**A table of Fermi velocities for crystals of the CdI2 type**

We calculated the Fermi velocities for 11 crystals of the CdI2 type and collected the results in the table below. The method was r2SCAN, and the program was GPAW 26.7.0. The structures used here came from an earlier relaxation with rev-vdW-DF2. Note for beginners: the mean atomic mass was obtained from the chemical formula alone, not from the calculations.

| crystal | mean Fermi velocity (×10⁵ m/s) | mean atomic mass (u) |
|---|---|---|
| PdTe2 | 7.02 | 120.54 |
| MnTe2 | 6.46 | 103.38 |
| CoTe2 | 6.18 | 104.71 |
| NiTe2 | 5.88 | 104.63 |
| PtTe2 | 5.74 | 150.09 |
| WS2 | 4.55 | 82.65 |
| PtSe2 | 4.07 | 117.67 |
| GeSe2 | 3.01 | 76.86 |
| FeCl2 | 1.76 | 42.25 |
| FeBr2 | 1.63 | 71.88 |
| FeI2 | 1.46 | 103.21 |

Of all the crystals, PdTe2 had the highest Fermi velocity (7.02 ×10⁵ m/s), while FeI2 had the lowest (1.46 ×10⁵ m/s). When we sorted the crystals by Fermi velocity, the mean atomic mass mostly rose along with it: where the Fermi velocity was higher, the mean atomic mass was usually higher too. The trend did not hold for every pair. MnTe2 had the higher Fermi velocity (6.46 ×10⁵ m/s against 5.74 ×10⁵ m/s), yet its mean atomic mass (103.38 u) was lower than that of PtTe2 (150.09 u). We found a further exception when we compared NiTe2 with PtSe2. The Fermi velocity of NiTe2 was higher, at 5.88 ×10⁵ m/s against 4.07 ×10⁵ m/s, while its mean atomic mass was lower, at 104.63 u against 117.67 u. The 3 crystals that contain iron had a mean Fermi velocity of 1.62 ×10⁵ m/s. For the other crystals the mean was 5.36 ×10⁵ m/s.